**Films that contain oxygen: surface energy and band gap**

Below are 9 films that contain oxygen. The surface energy and band gap shown for them are PBEsol results from VASP 6.6.1.

<table>
<tr><th>crystal</th><th>crystal structure</th><th>film</th><th>surface energy (J/m²)</th><th>band gap (eV)</th></tr>
<tr><td>ZrO2(010)</td><td>Pnma</td><td>3.4 Å</td><td>1.00</td><td>4.3</td></tr>
<tr><td>NaYSO(11-20)</td><td>P3m1</td><td>8.5 Å</td><td>0.44</td><td>2.8</td></tr>
<tr><td>HfGeO4(100)</td><td>I-4m2</td><td>7.7 Å</td><td>0.97</td><td>2.8</td></tr>
<tr><td>MgO(110)</td><td>rock salt</td><td>7.4 Å</td><td>2.37</td><td>1.9</td></tr>
<tr><td>TiGeO4(001)</td><td>P2_1/c</td><td>7.4 Å</td><td>1.27</td><td>1.9</td></tr>
<tr><td>In2Ag3BiO6(010)</td><td>C2/m</td><td>15.3 Å</td><td>0.83</td><td>1.5</td></tr>
<tr><td>LaAgSO(100)</td><td>P4/nmm</td><td>4.0 Å</td><td>0.80</td><td>1.4</td></tr>
<tr><td>Y2TeO2(100)</td><td>I4/mmm</td><td>9.7 Å</td><td>1.33</td><td>0.0</td></tr>
<tr><td>MnO(001)</td><td>rock salt</td><td>8.7 Å</td><td>0.63</td><td>0.0</td></tr>
</table>

Sorting by surface energy does not sort the band gap. The two look unrelated in this set of crystals.